For 6 point defects in crystals that contain nitrogen we calculated the maximum atomic spin moment and maximum gap near the Fermi level with PBEsol in SIESTA, and the results are in the table below. All geometries were relaxed with PBE beforehand.

```
crystal    crystal structure                              defect  max. spin moment of an atom (μB)  max. gap near the Fermi level (eV)
Sc4InN5                 Immm    N interstitial, cell of 31 atoms                              0.26                                 0.2
YSc2In2N5               R-3m          Pb-doped, cell of 30 atoms                              0.18                                 0.6
AlN                 wurtzite          Si-doped, cell of 36 atoms                              0.38                                 1.6
Si3N4                  I-43d  Si-on-N antisite, cell of 28 atoms                              0.48                                 1.8
ScAlN2                Pmn2_1        Sc vacancy, cell of 31 atoms                              0.63                                 2.0
BN                         –                      6.25% C, sheet                              0.45                                 3.4
```

The Sc vacancy in ScAlN2 comes out with the largest maximum atomic spin moment, at 0.63 μB, while Pb-doped YSc2In2N5 has the smallest maximum atomic spin moment, at 0.18 μB. There is a rough trend that the maximum gap near the Fermi level is larger where the maximum atomic spin moment is larger. The trend breaks for the N interstitial in Sc4InN5 and Pb-doped YSc2In2N5. The N interstitial in Sc4InN5 has a maximum atomic spin moment of 0.26 μB and Pb-doped YSc2In2N5 one of 0.18 μB, yet the maximum gap near the Fermi level is 0.2 eV for the N interstitial in Sc4InN5 and 0.6 eV for Pb-doped YSc2In2N5, so smaller for the N interstitial in Sc4InN5.